Using SevenNet 0.13.0 and SevenNet-l3i5, the volume per atom, formation energy and density were calculated for 14 crystals that contain silicon, as listed in the table below.

```
crystal	volume per atom (Å³)	formation energy (eV/atom)	density (g/cm³)
Si2GeN4 (I-42d)	10.32	-0.71	4.250
VSiC2 (P6_3mc)	10.83	0.02	3.949
MgCo6Si6 (P6/mmm)	11.98	-0.48	5.828
VSi2 (P6_422)	12.77	-0.50	4.641
CoNi3Si8 (P4/mmm)	13.17	-0.40	4.830
VNi2Pd3Si3 (Amm2)	13.28	-0.54	7.946
NiPd3Ir2Si3 (Pm)	13.85	-0.62	11.277
Pt4Si3Ge (R3m)	15.37	-0.49	12.657
Pd3PtSi2Ge2 (Pm)	16.00	-0.53	9.284
ZrPt3Si4 (Pm)	16.38	-0.66	9.998
HfSi2O6 (C222)	17.22	-2.96	3.543
Si2SnCO8 (P3m1)	17.77	-1.84	2.452
Si3Ge7 (R3m)	22.62	0.01	4.351
Si2Ge4SnPb (Pm)	26.06	0.10	5.357
```

Of all the crystals listed, Si2Ge4SnPb comes out with the highest formation energy (0.10 eV/atom), while HfSi2O6 has the lowest (-2.96 eV/atom). The density does not follow the formation energy in any clear way here.